Here we compare 16 crystals that contain strontium. We calculate their mean nearest-neighbour distance, density and formation energy with PBEsol, using GPAW. The formula fixes the mean atomic mass, so no calculation enters it.

```
crystal               mean atomic mass (u)  mean nearest-neighbour distance (Å)  density (g/cm³)  formation energy (eV/atom)
Sr2Bi (I4/mmm)                       128.1                               3.4019             5.61                      -0.798
SrLi2Ta2Te7 (I4/mmm)                 113.0                               2.8126             6.91                      -0.418
Sr2Au2SiGe (Pmm2)                    111.6                               2.7722             7.64                      -0.679
SrMgCuSb2 (P3m1)                      83.8                               2.8382             5.20                      -0.457
SrPbS3 (R3m)                          78.2                               2.8176             5.48                      -0.808
NaSr2SiI (P4mm)                       70.6                               3.0182             2.79                      -0.589
Sr6SeCN2 (P4/mmm)                     64.5                               2.6858             4.31                      -0.385
SrS (rock salt)                       59.8                               2.9906             3.72                      -2.202
Sr2TaInO6 (Fm-3m)                     56.7                               2.1680             6.93                      -2.711
Sr2HfTiO6 (Pmm2)                      49.8                               2.0873             6.34                      -3.286
Sr2NbSbO6 (Amm2)                      48.6                               2.0584             5.47                      -2.553
BaSrAs2O6 (Cm)                        47.1                               1.9549             5.42                      -1.992
BaSrAl8 (P4/mmm)                      44.1                               2.8110             3.27                      -0.231
SrCu2O3 (Pmmn)                        43.8                               2.0121             5.54                      -1.341
BaSrTi2O6 (P4/mmm)                    41.7                               2.1315             5.65                      -3.205
Sr2CuSO6 (I4/m)                       36.7                               1.8964             5.55                      -1.743
```

Sr2Bi has the largest mean nearest-neighbour distance in the table, 3.4019 Å, and Sr2CuSO6 has the smallest mean nearest-neighbour distance, 1.8964 Å. Crystals with a larger mean nearest-neighbour distance mostly have a higher mean atomic mass as well.

Compare SrS and Sr2Au2SiGe. The mean nearest-neighbour distance of SrS is larger, 2.9906 Å against 2.7722 Å, but its mean atomic mass is lower: 59.8 u against 111.6 u. SrLi2Ta2Te7 and BaSrAl8 have nearly the same mean nearest-neighbour distance, 2.8126 Å and 2.8110 Å, yet their mean atomic mass differs clearly: 113.0 u against 44.1 u.